### Distance to the site's neighbours and density of states near the Fermi level computed for point defects in crystals that contain nitrogen

For 9 point defects in crystals that contain nitrogen, the distance to the site's neighbours and density of states near the Fermi level given below were obtained from optB88-vdW calculations performed with CP2K.

\begin{tabular}{lrrrr}
\hline
crystal & crystal structure & defect & mean distance to neighbours (Å) & DOS within 0.4 eV of the Fermi level (states/eV per atom) \\
\hline
BSbN2 & P3m1 & C-doped, cell of 32 atoms & 1.71 & 0.129 \\
TaVWN3 & P-6 & 16.7\% Nb & 2.16 & 0.568 \\
TiN & rock salt & Lu-doped, cell of 32 atoms & 2.22 & 0.411 \\
ScN & rock salt & 12.5\% Hf & 2.22 & 0.107 \\
HfTiCN & P4mm & 25\% Zr & 2.26 & 0.267 \\
Zr5HfN6 & P-6m2 & 16.7\% C & 2.30 & 0.271 \\
Zr3Hf2N5 & R-3m & 20\% O & 2.34 & 0.345 \\
Zr2CN & R-3m & 25\% B & 2.35 & 0.256 \\
Ca2N & R-3m & 14.3\% C & 2.49 & 0.376 \\
\hline
\end{tabular}

No clear relation between the density of states near the Fermi level and the distance to the site's neighbours is apparent in these data. Among the crystals considered, Ca2N with 14.3% C has the largest distance to the site's neighbours (2.49 Å) and C-doped BSbN2 the smallest (1.71 Å).